Calculated formation energy, minimum optical phonon frequency, mean nearest-neighbour distance and maximum zone-centre phonon frequency without LO shift of crystals that contain ruthenium

The following table gives calculated values of formation energy, minimum optical phonon frequency, mean nearest-neighbour distance and maximum zone-centre phonon frequency without LO shift for 12 crystals that contain ruthenium. The calculations were carried out in UPET at the PET-OMat-S level.

| crystal | formation energy (eV/atom) | min. optical phonon at Γ (cm⁻¹) | mean nearest-neighbour distance (Å) | max. phonon at Γ, no LO shift (cm⁻¹) |
|---|---|---|---|---|
| NbGa2Ru (I-4m2) | -0.186 | 98.3 | 2.76 | 234 |
| TaAlAgRu (I-4m2) | -0.008 | 74.9 | 2.71 | 269 |
| CuAg2Ru (P3m1) | 0.275 | 51.4 | 2.68 | 224 |
| Ru3Ge (Cu3Au type) | 0.218 | -88.0 | 2.72 | 210 |
| ScTaRu2Si2 (Pmn2_1) | -0.759 | 91.5 | 2.53 | 407 |
| Co2NiRu (Cm) | 0.133 | 125.4 | 2.51 | 255 |
| Ir3RuSi8 (Cmmm) | -0.455 | 66.4 | 2.46 | 366 |
| NbGaRhRu (P4mm) | -0.429 | 111.1 | 2.65 | 236 |
| TiNi2RuSi8 (P2/m) | -0.277 | -79.2 | 2.37 | 416 |
| PtRu5 (P-6m2) | 0.006 | 68.5 | 2.64 | 261 |
| NbCoNiRu (Pmmm) | -0.187 | 161.8 | 2.65 | 246 |
| RuMoS5 (I4mm) | 0.135 | -137.9 | 2.24 | 523 |

As a rule, though not without exceptions, the crystals with a larger mean nearest-neighbour distance are those with a lower maximum zone-centre phonon frequency without LO shift. Not all crystals follow the trend, as TaAlAgRu and NbGaRhRu show. The mean nearest-neighbour distance is larger for TaAlAgRu (2.71 Å versus 2.65 Å), but the maximum zone-centre phonon frequency without LO shift of TaAlAgRu, 269 cm⁻¹, is higher than that of NbGaRhRu, 236 cm⁻¹. At the upper end of the mean nearest-neighbour distance values stands NbGa2Ru with 2.76 Å, and at the lower end stands RuMoS5 with 2.24 Å.

In the table of phonon frequencies that follows, a negative entry stands for an imaginary frequency. Where such a value occurs, the structure is not stable in the form in which it was computed. These results say nothing about whether all of the crystals can be made, and some of them have so far existed only on paper.